This table gives calculated minimum direct gap and effective hole mass for 17 crystals that contain silicon. The calculations used RPBE and were run in GPAW 26.7.0. The geometries used here had been relaxed with PBE first. Unlike the other columns, the mean atomic mass needs no calculation. The formula gives it.

| crystal | structure | mean atomic mass (u) | minimum direct gap (eV) | hole mass (mₑ) |
|---|---|---|---|---|
| SiCO4 | C222_1 | 17.35 | 6.64 | 1.95 |
| Si3N4 | P31c | 20.04 | 4.81 | 1.38 |
| Mg2TiSiO6 | R3 | 22.06 | 3.50 | 1.69 |
| TiSiO4 | Pnc2 | 23.32 | 2.60 | 1.52 |
| Mg2SiGeO6 | R3 | 24.53 | 4.66 | 2.23 |
| TiSiC2 | P6_3mc | 24.99 | 1.05 | 0.69 |
| Li2Al2SiGe3O12 | P1 | 25.29 | 3.88 | 2.44 |
| ZrSi5C6 | P3m1 | 25.31 | 1.03 | 0.85 |
| SiGeO4 | Pmn2_1 | 27.45 | 2.61 | 1.35 |
| Si2GeSnO8 | Pmmm | 31.29 | 1.60 | 1.58 |
| Li2In2SiGe3O12 | P1 | 34.07 | 3.03 | 2.84 |
| ZrSiC2 | P6_3mc | 35.83 | 0.72 | 0.24 |
| ZrSiC2 | P3m1 | 35.83 | 0.49 | 0.24 |
| HfSiGe2N4O2 | P1 | 43.99 | 2.96 | 3.83 |
| HfSiC2 | P6_3mc | 57.65 | 1.12 | 0.43 |
| Si4Ge5Sn | Imm2 | 59.42 | 0.40 | 0.11 |
| SiSe2 | I-42d | 62.01 | 2.63 | 1.09 |

There is a clear tendency here. Where the effective hole mass is larger, the minimum direct gap is usually larger too. The tendency does not hold for HfSiGe2N4O2 and Si3N4. With 3.83 mₑ, HfSiGe2N4O2 has a larger effective hole mass than Si3N4 (1.38 mₑ), while its minimum direct gap, 2.96 eV, is smaller than that of Si3N4 (4.81 eV).